The calculations cover 12 point defects in crystals that contain vanadium. They were run with HSE06 in the unnamed plane-wave code. The table collects the resulting distance to the site's neighbours and density of states near the Fermi level.

| crystal | crystal structure | defect | mean distance to neighbours (Å) | DOS within 0.4 eV of the Fermi level (states/eV per atom) |
|---|---|---|---|---|
| V3Pd | Pm-3n | Mo-doped, cell of 32 atoms | 2.7851 | 0.860 |
| VIr | P4/mmm | W-doped, cell of 32 atoms | 2.6761 | 0.690 |
| V3Co | Pm-3n | Pt-doped, cell of 32 atoms | 2.6294 | 0.625 |
| V2AuPdS4 | P-3m1 | Ta-doped, cell of 32 atoms | 2.4018 | 0.238 |
| V3Ni | Pm-3n | Mo-doped, cell of 32 atoms | 2.7062 | 0.837 |
| VRu | CsCl type | Nb-doped, cell of 32 atoms | 2.7804 | 0.726 |
| V3Ge | Pm-3n | 4.17% Mo | 2.7609 | 0.839 |
| V2O3 | R-3c | Sn-doped, cell of 40 atoms | 2.0593 | 0.005 |
| VRh | P4/mmm | Mn-doped, cell of 32 atoms | 2.5722 | 0.618 |
| V5S4 | I4/m | I-doped, cell of 27 atoms | 2.6511 | 0.410 |
| VIr3 | Cu3Au type | Pt-doped, cell of 32 atoms | 2.7004 | 0.366 |
| V3Si | Pm-3n | 16.7% Cr | 2.6862 | 0.765 |

The highest density of states near the Fermi level in the table is that of Mo-doped V3Pd. The lowest is that of Sn-doped V2O3. The density of states near the Fermi level and the distance to the site's neighbours tend to go together. A higher density of states near the Fermi level mostly comes with a larger distance to the site's neighbours. Pt-doped V3Co and Pt-doped VIr3 do not fit the tendency. Pt-doped V3Co has a higher density of states near the Fermi level (0.625 states/eV per atom, against 0.366 states/eV per atom for Pt-doped VIr3). Its distance to the site's neighbours is smaller all the same (2.6294 Å, against 2.7004 Å). Mo-doped V3Ni and Nb-doped VRu give another counterexample. Here Mo-doped V3Ni has a higher density of states near the Fermi level than Nb-doped VRu, at 0.837 states/eV per atom versus 0.726 states/eV per atom. But the distance to the site's neighbours of Mo-doped V3Ni is smaller, at 2.7062 Å versus 2.7804 Å.